Crystals of four elements: computed formation energy, mean nearest-neighbour distance and density

The table below gives the formation energy, mean nearest-neighbour distance and density of 12 crystals of four elements, all calculated with PBE in VASP.

```
crystal       structure  formation energy (eV/atom)  mean nearest-neighbour distance (Å)  density (g/cm³)
Sn2Pb3Se3S2        R-3m                       -0.50                                 3.02             6.89
In4Se2SI             Cm                       -0.34                                 2.78             4.93
Ba2Pd4Ge3P         P4mm                       -0.64                                 2.76             7.39
InAgAsCl     I2_12_12_1                       -0.29                                 2.59             4.63
Al3CuPtRh3         P4mm                       -0.85                                 2.58             9.88
LiTi4CuS8         F-43m                       -1.26                                 2.34             3.36
CoNiSiGe         P2_1/m                       -0.39                                 2.30             7.08
VCrW2N4            P2/m                       -0.48                                 2.11            11.63
Hf2TiSi3C6           Cm                       -0.08                                 1.96             6.08
SiGeSn2N4          Pma2                       -0.16                                 1.92             6.00
SiGePbN4             Pm                        0.13                                 1.84             6.31
BaPb3S2O10           Cm                       -1.67                                 1.81             5.93
```

The density does not follow the formation energy in any clear way in this set. The 4 crystals that contain sulfur have a mean density of 5.28 g/cm³. For the others the mean is 7.38 g/cm³. VCrW2N4 has the highest density in the table (11.63 g/cm³). The lowest density belongs to LiTi4CuS8 (3.36 g/cm³).